Here the calculated mean nearest-neighbour distance and lattice parameter c are shown for 15 crystals with the wurtzite structure. The values come from PET-MAD-S 1.6 calculations carried out in UPET.

\begin{tabular}{lrr}
\hline
crystal & mean nearest-neighbour distance (Å) & c (Å) \\
\hline
TaAs & 2.5606 & 9.010 \\
WAs & 2.5362 & 8.762 \\
InSb & 2.8312 & 7.614 \\
CdTe & 2.8388 & 7.594 \\
InAs & 2.6423 & 7.086 \\
CdSe & 2.6541 & 7.074 \\
InP & 2.5552 & 6.852 \\
ZnSe & 2.4541 & 6.575 \\
BiSb & 2.9382 & 6.545 \\
SiGe & 2.4021 & 6.478 \\
InN & 2.1592 & 5.710 \\
GeC & 1.9750 & 5.310 \\
CuO & 1.9293 & 5.305 \\
BP & 1.9628 & 5.298 \\
AlN & 1.8881 & 4.983 \\
\hline
\end{tabular}

As a general tendency, the mean nearest-neighbour distance and the lattice parameter c rise together: crystals whose mean nearest-neighbour distance is larger usually have a larger lattice parameter c. One exception is BiSb compared with WAs: its mean nearest-neighbour distance is larger, 2.9382 Å against 2.5362 Å, but its lattice parameter c of 6.545 Å is smaller than the 8.762 Å of WAs. Although TaAs and InP are close in mean nearest-neighbour distance (2.5606 Å and 2.5552 Å), their lattice parameter c is clearly not the same, at 9.010 Å for TaAs and 6.852 Å for InP.